Calculated values for crystals of space group I-4m2 that contain tellurium, minimum optical phonon frequency and lattice parameter a

The following table gives calculated minimum optical phonon frequency and lattice parameter a for 16 crystals of space group I-4m2 that contain tellurium. The calculations used PET-OMAD-S and were carried out in UPET.

```json
[
  {"crystal": "MgZn2Te3", "min. optical phonon at Γ (cm⁻¹)": 48, "a (Å)": 4.36},
  {"crystal": "Mg2ZnTe3", "min. optical phonon at Γ (cm⁻¹)": 43, "a (Å)": 4.45},
  {"crystal": "Mg5TeSe4", "min. optical phonon at Γ (cm⁻¹)": 39, "a (Å)": 4.29},
  {"crystal": "ZnCd2Te3", "min. optical phonon at Γ (cm⁻¹)": 38, "a (Å)": 4.48},
  {"crystal": "MgCd2Te3", "min. optical phonon at Γ (cm⁻¹)": 34, "a (Å)": 4.58},
  {"crystal": "Cd5TeSe4", "min. optical phonon at Γ (cm⁻¹)": 29, "a (Å)": 4.36},
  {"crystal": "Mg2HgTe2Se", "min. optical phonon at Γ (cm⁻¹)": 23, "a (Å)": 4.48},
  {"crystal": "Cd2HgTe3", "min. optical phonon at Γ (cm⁻¹)": 21, "a (Å)": 4.60},
  {"crystal": "MgHg2Te3", "min. optical phonon at Γ (cm⁻¹)": 11, "a (Å)": 4.61},
  {"crystal": "ScGeSbTe4", "min. optical phonon at Γ (cm⁻¹)": -61, "a (Å)": 5.93},
  {"crystal": "Ga2GeTe4", "min. optical phonon at Γ (cm⁻¹)": -67, "a (Å)": 5.79},
  {"crystal": "GaGeSbTe4", "min. optical phonon at Γ (cm⁻¹)": -71, "a (Å)": 5.89},
  {"crystal": "InGeBiTe4", "min. optical phonon at Γ (cm⁻¹)": -85, "a (Å)": 6.06},
  {"crystal": "PbSb2Te4", "min. optical phonon at Γ (cm⁻¹)": -88, "a (Å)": 6.18},
  {"crystal": "SnAs2Te4", "min. optical phonon at Γ (cm⁻¹)": -106, "a (Å)": 5.89},
  {"crystal": "GeBiAsTe4", "min. optical phonon at Γ (cm⁻¹)": -127, "a (Å)": 5.98}
]
```

Of the crystals listed, MgZn2Te3 has the highest minimum optical phonon frequency (48 cm⁻¹) and GeBiAsTe4 has the lowest minimum optical phonon frequency (-127 cm⁻¹). Sorting by minimum optical phonon frequency and by lattice parameter a gives broadly opposite orders, since crystals with a higher minimum optical phonon frequency tend to have a smaller lattice parameter a. A counterexample: ZnCd2Te3 (minimum optical phonon frequency 38 cm⁻¹, lattice parameter a 4.48 Å) and Cd5TeSe4 (minimum optical phonon frequency 29 cm⁻¹, lattice parameter a 4.36 Å). The minimum optical phonon frequency of ZnCd2Te3 is higher, yet its lattice parameter a is larger. InGeBiTe4 and SnAs2Te4 are a further exception. The minimum optical phonon frequency is higher for InGeBiTe4 (-85 cm⁻¹) than for SnAs2Te4 (-106 cm⁻¹), but the lattice parameter a does not follow, since 6.06 Å for InGeBiTe4 is larger than 5.89 Å for SnAs2Te4. The series MgZn2Te3 48 cm⁻¹, MgCd2Te3 34 cm⁻¹, MgHg2Te3 11 cm⁻¹ replaces a single element by the next one down its group, and each replacement lowers the minimum optical phonon frequency. Check the table for negative phonon frequencies before using a structure. A negative value stands for an imaginary frequency, and so the structure is not stable in this form.